The table that follows gives calculated values of band gap and electron affinity for 10 films that contain gallium. All calculations were run in VASP with HSE03. For the structures themselves, a prior relaxation with PBE was used.

```
crystal	crystal structure	film	band gap (eV)	electron affinity (eV)
GaSb(110)	zinc blende	6.6 Å	0.5	4.335
GaInAs2(11-20)	P3m1	6.3 Å	1.3	4.210
GaIn2SbAs2(010)	Imm2	19.6 Å	0.7	4.144
Ga4As3P(11-20)	R3m	10.1 Å	1.3	4.005
GaAlN2(10-10)	R-3m	5.1 Å	0.3	3.903
Ga3Sb2As(100)	Imm2	8.6 Å	1.2	3.772
GaInSb2(11-20)	P3m1	9.1 Å	1.3	3.718
Ga2SbP(100)	Pmn2_1	8.3 Å	1.7	3.672
AlGa2SbP2(11-20)	P3m1	4.1 Å	2.3	3.482
Sc2Al3GaN6(100)	C2/m	13.6 Å	1.5	2.719
```

Where the band gap is larger, the electron affinity is usually smaller. The tendency is not without exceptions. Thus GaInAs2(11-20) has a larger band gap than GaAlN2(10-10) (1.3 eV against 0.3 eV), yet its electron affinity is larger: 4.210 eV compared with 3.903 eV. Another departure concerns Ga4As3P(11-20), whose band gap of 1.3 eV is larger than the 1.2 eV of Ga3Sb2As(100). Even so, the electron affinity of Ga4As3P(11-20) (4.005 eV) is larger than that of Ga3Sb2As(100) (3.772 eV). The electron affinity ranges from 2.719 eV for Sc2Al3GaN6(100) to 4.335 eV for GaSb(110). Splitting the table, one finds a mean electron affinity of 3.368 eV among the 3 crystals that contain aluminium and of 3.979 eV among the others.